The values in the table are computed ones: the volume per atom, effective hole mass and effective electron mass of 16 crystals that contain bismuth, from SCAN runs in VASP 6.6.1.

```
crystal     structure  volume per atom (Å³)  hole mass (mₑ)  electron mass (mₑ)
Sr6BiSbN2       Fm-3m                28.218            0.21                0.20
AlBiO3         I4/mcm                10.618            1.54                0.23
Cs2AgBiBr6      Fm-3m                35.987            0.36                0.29
RbBiO2           R-3m                18.523            1.82                0.34
Cs2AgBiCl6      Fm-3m                31.160            0.42                0.38
Rb2AgBiCl6      Fm-3m                30.564            0.40                0.38
TaPb2BiO6        C2/m                14.855            0.47                0.45
Ta2PbBi2O9     I4/mmm                13.412            0.83                0.46
Ca2TaBiO6        C2/m                13.880            0.56                0.47
Sr2TaBiO6        C2/m                14.743            0.47                0.48
LaAl2BiO6       P-3m1                13.104            1.93                0.49
ScAl2BiO6          R3                10.351            1.55                0.59
Al3BiO6            R3                 9.924            1.70                0.62
Sc2AlBiO6          R3                11.538            1.80                0.76
Sc3BiO6            R3                12.655            7.71                1.23
La2AlBiO6       P-6m2                15.680            1.05                3.09
```

Sorted from the largest volume per atom to the smallest volume per atom, the list starts with Cs2AgBiBr6 at 35.987 Å³ and ends with Al3BiO6 at 9.924 Å³. There is a tendency in the table: a larger effective hole mass mostly comes with a smaller volume per atom. An example that breaks the trend is RbBiO2, which has a larger effective hole mass than Ta2PbBi2O9 (1.82 mₑ and 0.83 mₑ) but a volume per atom that is larger (18.523 Å³ and 13.412 Å³). The 12 crystals that contain oxygen have a mean volume per atom of 13.274 Å³, the others one of 31.482 Å³.